## Crystals that contain aluminium: band gap and effective hole mass

Below are calculated values of band gap and effective hole mass for 12 crystals that contain aluminium. The calculations used LDA in CP2K 2026.2. r2SCAN was used for the preceding structure relaxation. The mean atomic mass is not a calculated result. It follows from the formula.

| crystal | structure | band gap (eV) | hole mass (mₑ) | mean atomic mass (u) |
|---|---|---|---|---|
| Zn2AlGa3O8 | R-3m | 2.8 | 2.0 | 35.4 |
| Zr2Al2O7 | C2/m | 3.5 | 1.6 | 31.7 |
| Sc3Al3GaBN8 | Pm | 2.4 | 1.6 | 25.5 |
| Al5BN6 | P3m1 | 4.4 | 0.9 | 19.1 |
| Al2GaN3 | C222 | 3.3 | 0.6 | 27.6 |
| Sc3Al3In2N8 | Cm | 1.8 | 0.5 | 34.8 |
| ScAlIn2N4 | C2/m | 1.5 | 0.5 | 44.7 |
| Sc6AlInN8 | P2 | 0.6 | 0.5 | 32.7 |
| Sc2AlN3 | Immm | 0.3 | 0.4 | 26.5 |
| Al6As5N | P31m | 0.7 | 0.3 | 45.9 |
| AlAs | wurtzite | 1.7 | 0.3 | 51.0 |
| Al2Ga4As3P3 | P3m1 | 0.7 | 0.2 | 54.2 |

Sorting by band gap roughly sorts by effective hole mass in the same direction. The match is not exact. AlAs and Sc6AlInN8 do not fit the tendency. The band gap is 1.7 eV for AlAs and 0.6 eV for Sc6AlInN8. The effective hole mass is 0.3 mₑ for AlAs and 0.5 mₑ for Sc6AlInN8, so the effective hole mass of AlAs is smaller. Al5BN6 too goes against the tendency when set beside Zn2AlGa3O8. It has the larger band gap of the two, 4.4 eV compared with 2.8 eV for Zn2AlGa3O8. Its effective hole mass, 0.9 mₑ, is smaller than the 2.0 mₑ found for Zn2AlGa3O8. Split the table into the 3 crystals that contain arsenic and the rest. The mean effective hole mass is 0.3 mₑ for the first group and 1.0 mₑ for the second.